For 10 films with (11-20) faces, the mean nearest-neighbour distance and surface energy were calculated with SevenNet-l3i5, using SevenNet, and are collected in the table.

| crystal | crystal structure | film | mean nearest-neighbour distance (Å) | surface energy (J/m²) |
|---|---|---|---|---|
| AuPd(11-20) | R-3m | 7.2 Å | 2.7588 | 1.3 |
| MoN(11-20) | P6_3/mmc | 4.3 Å | 2.0638 | 1.9 |
| MgBe3O4(11-20) | P3m1 | 4.3 Å | 1.6263 | 0.8 |
| CdSe(11-20) | wurtzite | 4.3 Å | 2.5989 | 0.2 |
| AlInO3(11-20) | R3c | 7.7 Å | 1.9130 | 1.2 |
| CoPtSi4(11-20) | R-3m | 5.8 Å | 2.3155 | 1.3 |
| AlBAs2(11-20) | R3m | 9.3 Å | 2.1706 | 0.4 |
| MnAlNi(11-20) | P6_3/mmc | 6.2 Å | 2.4228 | 1.8 |
| InGaZnO4(11-20) | R3m | 6.7 Å | 1.9598 | 0.9 |
| Al4AsP3(11-20) | R3m | 7.8 Å | 2.3644 | 0.8 |

Across the table, the mean nearest-neighbour distance shows no clear dependence on the surface energy. The highest surface energy in the table is found for MoN(11-20) (1.9 J/m²), the lowest for CdSe(11-20) (0.2 J/m²).